Calculated values of shear modulus, bulk modulus, lattice parameter c and Poisson's ratio for 9 crystals of space group Pmm2 that contain vanadium follow. Method: PBEsol, program: VASP 6.6.1.

\begin{tabular}{lrrrr}
\hline
crystal & shear modulus (GPa) & bulk modulus (GPa) & c (Å) & Poisson's ratio \\
\hline
VWN2 & 245 & 378 & 4.8257 & 0.233 \\
VMoN2 & 242 & 368 & 4.8202 & 0.231 \\
TaVN2 & 254 & 348 & 4.8802 & 0.206 \\
VWC2 & 202 & 346 & 4.9320 & 0.255 \\
TaNb2VN4 & 238 & 342 & 4.9866 & 0.218 \\
Ta2NbVC4 & 225 & 327 & 6.1882 & 0.221 \\
HfTi2VN4 & 153 & 298 & 5.0676 & 0.281 \\
TiVGe2 & 65 & 149 & 5.0029 & 0.310 \\
ScZrTaV & 39 & 117 & 4.9256 & 0.350 \\
\hline
\end{tabular}

As a rule, the entries with higher bulk moduli also show higher shear moduli. Counterexample: VWN2, bulk modulus 378 GPa, shear modulus 245 GPa, against TaVN2, bulk modulus 348 GPa, shear modulus 254 GPa. The bulk modulus is higher for VWN2, the shear modulus lower. The bulk modulus is highest for VWN2 at 378 GPa and lowest for ScZrTaV at 117 GPa. Averaged over the 5 crystals that contain nitrogen, the bulk modulus is 347 GPa. The remaining entries average 235 GPa.